**Debye temperature, elastic constant C13, elastic constant C33 and elastic constant C11 in crystals of four elements, computed values**

The table lists Debye temperature, elastic constant C13, elastic constant C33 and elastic constant C11 for 17 crystals of four elements, all calculated at the SevenNet-0 level with SevenNet.

```
crystal       structure  elastic Debye temperature (K)  C13 (GPa)  C33 (GPa)  C11 (GPa)
Al2In2BiAs3         R3m                         189.96       36.5         77         66
SrY2B2O7            R32                         263.64       45.3         97         85
LuScPCl             R3m                         242.75       16.4         44         88
Mn2Fe2Co3Pt7       P4mm                         250.78       59.2        204        110
Zr3Ni2RuSi3        P3m1                         259.01      129.9        157        160
Ga6BiPO14           R3m                         395.08       76.1        150        179
LiSn2BiO6            R3                         387.30       64.5        156        186
ScAlCu2O4         P-3m1                         481.09       92.3        464        188
ZnPdPb2O6            R3                         293.84       75.4        101        196
ZrCoRuSi2         I-4m2                         364.94      156.9        291        222
La2AlInO6           R-3                         391.25       88.6        247        241
Al2CuPtRu2         P4mm                         269.33      218.4        269        248
BaCaSn2O6        P4/mmm                         476.86       76.8        257        251
LaTiSO2          P4/mmm                         423.36       61.4        209        280
MgZnGe2O6            R3                         538.04       85.1        247        317
ScAl2InO6            R3                         634.93       93.6        228        340
Hf2VCN2           P-3m1                         365.25      246.2        412        367
```

Of all entries, Hf2VCN2 has the highest elastic constant C13 (246.2 GPa) and LuScPCl the lowest (16.4 GPa). Broadly, where the elastic constant C33 is higher, the elastic constant C13 is higher too. Not every pair fits. BaCaSn2O6 has 257 GPa for the elastic constant C33 and Zr3Ni2RuSi3 has 157 GPa, but the elastic constant C13 of BaCaSn2O6 (76.8 GPa) is lower than that of Zr3Ni2RuSi3 (129.9 GPa). Mean elastic constant C13: 168.4 GPa for the 3 crystals that contain ruthenium, 79.8 GPa for all others.

Some of these crystals exist only on paper. Calculations like these cannot say which ones can be made.